# Results for crystals that contain cobalt: maximum atomic spin moment and density of states near the Fermi level

The following table gives the maximum atomic spin moment and density of states near the Fermi level for 12 crystals that contain cobalt. The values are results of RPBE calculations run in GPAW. Prior to these calculations, the structures had been relaxed with PBEsol.

| crystal | max. spin moment of an atom (μB) | DOS within 0.2 eV of the Fermi level (states/eV per atom) |
|---|---|---|
| Fe2CoPd3 (Amm2) | 2.863 | 0.96 |
| MnCoO3 (R-3) | 2.748 | 0.62 |
| Fe5Co4Pd (P4/m) | 2.711 | 0.90 |
| Mn2Co3Pd (P3m1) | 1.794 | 1.20 |
| MnCoB2 (Pmn2_1) | 1.653 | 0.50 |
| Co5Cu (P-62m) | 1.628 | 0.73 |
| Ti3Ta2Co4Cu (P4mm) | 1.133 | 0.96 |
| Co3PtSiS2 (R-3m) | 0.683 | 0.73 |
| Co3Pd3Si2Ge (P-6) | 0.671 | 0.88 |
| Co2Mo (cubic Laves) | 0.622 | 1.62 |
| LaCo2P2 (I4/mmm) | 0.408 | 0.71 |
| AlCoCu2 (P4mm) | 0.204 | 0.50 |

The largest maximum atomic spin moment in the table belongs to Fe2CoPd3 (2.863 μB), whereas the smallest maximum atomic spin moment is found for AlCoCu2 (0.204 μB). Knowledge of the density of states near the Fermi level of a crystal in this table gives little indication of its maximum atomic spin moment. The 4 crystals that contain palladium have a mean maximum atomic spin moment of 2.010 μB, compared with 1.135 μB for the remaining ones.